The following table reports calculated values of the density of states near the Fermi level, Fermi velocity and formation energy for 12 crystals of space group P-4m2, obtained at the LDA level in GPAW. The mean atomic mass requires no calculation, since it is fixed by the formula of each crystal.

| crystal | mean atomic mass (u) | DOS within 0.2 eV of the Fermi level (states/eV per atom) | mean Fermi velocity (×10⁵ m/s) | formation energy (eV/atom) |
|---|---|---|---|---|
| Tl2BiSb | 184.9 | 0.173 | 5.9 | 0.1808 |
| SiPb3 | 162.4 | 0.231 | 6.6 | 0.3841 |
| GeSnPb2 | 151.4 | 0.186 | 6.7 | 0.2271 |
| GaInBi2 | 150.6 | 0.101 | 6.7 | 0.0297 |
| WSiGe2 | 89.3 | 0.965 | 3.2 | 0.9437 |
| TaSiGe2 | 88.6 | 0.748 | 3.5 | 0.7130 |
| HfSiGe2 | 88.0 | 0.558 | 3.1 | 0.4129 |
| ZrSiGe2 | 66.1 | 0.670 | 2.9 | 0.3488 |
| GaSbP2 | 63.4 | 0.504 | 5.6 | 0.1721 |
| WSiC2 | 59.0 | 0.656 | 4.2 | 0.4519 |
| Cu2NF | 40.0 | 0.307 | 3.7 | -0.2795 |
| NbSiC2 | 36.3 | 0.617 | 3.6 | 0.2478 |

At one end of the range of densities of states near the Fermi level stands WSiGe2 with 0.965 states/eV per atom, at the other GaInBi2 with 0.101 states/eV per atom. On the whole, the Fermi velocity and the density of states near the Fermi level move in opposite directions: where the Fermi velocity is higher, the density of states near the Fermi level is usually lower. A counterexample is provided by WSiGe2, whose Fermi velocity is higher than that of ZrSiGe2 (3.2 ×10⁵ m/s against 2.9 ×10⁵ m/s) while its density of states near the Fermi level is higher (0.965 states/eV per atom against 0.670 states/eV per atom). For the 7 crystals that contain silicon, the mean density of states near the Fermi level comes to 0.635 states/eV per atom, and for the remaining crystals to 0.254 states/eV per atom.